Calculated density, volume per atom and formation energy across crystals that contain selenium

Below are 14 crystals that contain selenium. For each one the table gives the density, volume per atom and formation energy, as calculated with MACE-MPA-0 in MACE 0.3.16.

| crystal | structure | density (g/cm³) | volume per atom (Å³) | formation energy (eV/atom) |
|---|---|---|---|---|
| Na8TeSeO10 | P1 | 3.61 | 12.67 | -1.54 |
| Na2Se | P6_3/mmc | 2.95 | 23.47 | -1.00 |
| TiSe2 | Pbcn | 5.09 | 22.36 | -0.97 |
| NaBiSe2 | Fd-3m | 5.88 | 27.55 | -0.75 |
| Cd2SeS | Cm | 4.94 | 28.21 | -0.64 |
| Cd2SeS | C2/m | 6.25 | 22.29 | -0.50 |
| CdSnSe2 | R-3m | 6.26 | 25.78 | -0.46 |
| CdPb3Te2Se2 | P2_1/m | 7.66 | 31.09 | -0.46 |
| Na3Ag3Au2Se4 | Cm | 5.66 | 26.97 | -0.41 |
| MgCdHg8Se10 | P3m1 | 6.87 | 30.59 | -0.36 |
| GaSe | NiAs type | 5.63 | 21.93 | -0.35 |
| CdHg2Se2S | Imm2 | 6.62 | 29.43 | -0.34 |
| GaHgSe2 | I-42m | 6.60 | 26.92 | -0.24 |
| Hg2SeS | P3m1 | 7.32 | 29.07 | -0.17 |

The table spans density values from 2.95 g/cm³ for Na2Se up to 7.66 g/cm³ for CdPb3Te2Se2. On the whole, density and formation energy go together here: where the density is higher, the formation energy is usually higher too. Exceptions exist. For CdPb3Te2Se2, the density is 7.66 g/cm³ and the formation energy -0.46 eV/atom, for GaHgSe2 they are 6.60 g/cm³ and -0.24 eV/atom, so the density of CdPb3Te2Se2 is higher while its formation energy is lower. Another pair that does not follow the trend is CdSnSe2 and GaSe. The higher density belongs to CdSnSe2, 6.26 g/cm³ against 5.63 g/cm³, but CdSnSe2 has the lower formation energy, -0.46 eV/atom against -0.35 eV/atom. On average, the density is 4.53 g/cm³ for the 4 crystals that contain sodium, and 6.32 g/cm³ for the others.